## Results for crystals of space group P4/nmm: electron–phonon coupling constant, volume per atom, density and phonon-limited resistivity at 300 K

The table lists the electron–phonon coupling constant, volume per atom, density and phonon-limited resistivity at 300 K of 9 crystals of space group P4/nmm, all calculated with r2SCAN in the unnamed code.

| crystal | electron–phonon coupling λ | volume per atom (Å³) | density (g/cm³) | resistivity from phonons at 300 K (μΩ cm) |
|---|---|---|---|---|
| PtRu | 0.471 | 14.393 | 17.084 | 9.3 |
| PdRu | 0.497 | 14.228 | 12.108 | 9.7 |
| NiRu | 0.456 | 12.080 | 10.981 | 10.9 |
| Ti2CN | 0.401 | 9.800 | 5.158 | 16.5 |
| ZrCoGe2 | 0.335 | 16.003 | 7.664 | 20.5 |
| TiTaCu | 0.666 | 15.471 | 10.460 | 26.8 |
| TiVSi | 0.433 | 14.255 | 4.927 | 30.2 |
| HfTiSi | 0.443 | 17.104 | 8.234 | 34.0 |
| ZrTiSi | 0.453 | 17.611 | 5.254 | 39.2 |

The phonon-limited resistivity at 300 K is highest for ZrTiSi at 39.2 μΩ cm and lowest for PtRu at 9.3 μΩ cm. The table shows a tendency for the phonon-limited resistivity at 300 K to drop as the density rises.

An exception appears between HfTiSi (density 8.234 g/cm³, phonon-limited resistivity at 300 K 34.0 μΩ cm) and Ti2CN (density 5.158 g/cm³, phonon-limited resistivity at 300 K 16.5 μΩ cm). The density is higher for HfTiSi, but its phonon-limited resistivity at 300 K is higher. The series NiRu 10.9 μΩ cm, PdRu 9.7 μΩ cm, PtRu 9.3 μΩ cm replaces one element by the next heavier one in its group. The phonon-limited resistivity at 300 K drops each time.